This table covers 7 films with (0001) faces. For each crystal it gives surface energy and mean nearest-neighbour distance. The values come from r2SCAN calculations run in VASP 6.6.1.

| crystal | crystal structure | film | surface energy (J/m²) | mean nearest-neighbour distance (Å) |
|---|---|---|---|---|
| Te(0001) | P3_121 | 9.9 Å | 0.4 | 2.775 |
| Sr3CrN3(0001) | P6_3/m | 10.4 Å | 0.7 | 2.111 |
| ScCd3(0001) | P6_3/mmc | 7.2 Å | 0.9 | 3.057 |
| SnO2(0001) | P3_221 | 6.3 Å | 1.0 | 1.974 |
| Zr3C2(0001) | R-3c | 8.0 Å | 1.2 | 2.257 |
| ScInO3(0001) | R-3 | 14.3 Å | 1.4 | 2.069 |
| Fe2O3(0001) | R-3c | 8.8 Å | 1.9 | 1.873 |

The highest surface energy in the table is that of Fe2O3(0001), 1.9 J/m². The lowest is that of Te(0001), 0.4 J/m². In this table, a larger mean nearest-neighbour distance tends to go with a lower surface energy. The tendency has exceptions.

ScCd3(0001) and Te(0001) are an example of an exception. Although the mean nearest-neighbour distance of ScCd3(0001) is larger, at 3.057 Å against 2.775 Å, its surface energy is higher, at 0.9 J/m² against 0.4 J/m². The 3 crystals that contain oxygen have a mean surface energy of 1.4 J/m². The other crystals have a mean surface energy of 0.8 J/m².